## The formation energy and density of states near the Fermi level of crystals of space group Cmm2 that contain molybdenum, calculated

Calculated values of formation energy and density of states near the Fermi level follow for 9 crystals of space group Cmm2 that contain molybdenum. Method: PBE. Program: Quantum ESPRESSO 7.5. Mean atomic mass is taken from the formula rather than calculated.

| crystal | formation energy (eV/atom) | DOS within 0.2 eV of the Fermi level (states/eV per atom) | mean atomic mass (u) |
|---|---|---|---|
| ReMo | 0.1174 | 0.92 | 141.08 |
| Nb3W4Mo | -0.0240 | 0.63 | 138.75 |
| NbW2Mo3 | -0.0349 | 0.50 | 124.74 |
| Nb2WMo | -0.0524 | 0.66 | 116.40 |
| Ta3NbWMo3 | -0.0829 | 0.71 | 138.43 |
| Hf2NbMoC4 | -0.1280 | 0.72 | 74.23 |
| Ti2NbMoC4 | -0.1557 | 0.81 | 41.58 |
| NbW2MoC4 | -0.2005 | 0.37 | 75.57 |
| Ta2NbMoC4 | -0.2151 | 0.70 | 74.85 |

At the top of the range in formation energy stands ReMo, with 0.1174 eV/atom. At the bottom stands Ta2NbMoC4, with -0.2151 eV/atom. On the whole, the mean atomic mass is higher where the formation energy is higher. Hf2NbMoC4 goes against this. Its formation energy is higher than that of NbW2MoC4 (-0.1280 eV/atom against -0.2005 eV/atom), yet its mean atomic mass is lower (74.23 u against 75.57 u). Ti2NbMoC4 and Ta2NbMoC4 give one more counter-example. With the higher formation energy of the two, -0.1557 eV/atom against -0.2151 eV/atom, Ti2NbMoC4 still has the lower mean atomic mass: 41.58 u against 74.85 u. Taking the 4 crystals that contain carbon, the formation energy averages -0.1748 eV/atom, against -0.0154 eV/atom for the remainder.

Some of these crystals exist only on paper. Calculations of this sort do not show whether they can all be made.